For 6 crystals that contain carbon, the maximum atomic spin moment, density and volume per atom were obtained from PBEsol calculations carried out with Quantum ESPRESSO, and the results are collected in the following table.

```
crystal      structure  max. spin moment of an atom (μB)  density (g/cm³)  volume per atom (Å³)
Hf2CrCN2          I4mm                               2.3             11.4                  10.9
Fe3Co3Pb2C2       Pmmm                               1.5             11.3                  11.5
Mn3InC           Pm-3m                               1.3              8.4                  11.5
VFeC              P3m1                               0.9              6.7                   9.8
SrCoCO2         P4/mmm                               0.7              5.6                  11.3
MnCO3             R-3c                               4.2              3.8                  10.1
```

At the upper end of the range of maximum atomic spin moments stands MnCO3 with 4.2 μB, and at the lower end SrCoCO2 with 0.7 μB. The values of the maximum atomic spin moment and the density vary independently of each other in this table, as far as can be seen.